The table below lists the work function and density of states near the Fermi level of 16 films with (001) faces, which I calculated with LDA in PySCF. I took the geometries from a prior relaxation with PBEsol.

```
crystal       crystal structure                     film  work function (eV)  DOS within 0.2 eV of the Fermi level (states/eV per atom)
PrAs(001)             rock salt                    5.9 Å               4.071                                                        3.3
Pt2Rh3(001)                   –   9 Å, Pt at the surface               5.913                                                        1.5
Rh(001)                       –   9 Å, Rh at the surface               5.524                                                        1.5
Co(001)                       –  10 Å, Co at the surface               4.509                                                        1.2
Hf2Au(001)               I4/mmm                   17.3 Å               4.441                                                        1.2
W2Mo5(001)                    –   11 Å, W at the surface               4.469                                                        0.9
Mo(001)                       –  11 Å, Mo at the surface               3.429                                                        0.9
Ta(001)                     bcc                    9.8 Å               4.221                                                        0.8
W2MoSi6(001)               Fmmm                    6.8 Å               4.746                                                        0.7
In(001)                  I4/mmm                   11.3 Å               4.241                                                        0.5
SnBi(001)                     –  10 Å, Sn at the surface               4.371                                                        0.5
HfN(001)              rock salt                    4.5 Å               3.118                                                        0.4
WSi2(001)                I4/mmm                   15.6 Å               4.702                                                        0.4
NbC(001)              rock salt                    4.4 Å               3.868                                                        0.4
LaC2(001)                I4/mmm                    6.5 Å               4.344                                                        0.3
HfC(001)              rock salt                    9.2 Å               4.783                                                        0.1
```

The work function ranges from 3.118 eV for HfN(001) to 5.913 eV for Pt2Rh3(001). The work functions show no clear dependence on the densities of states near the Fermi level in this table.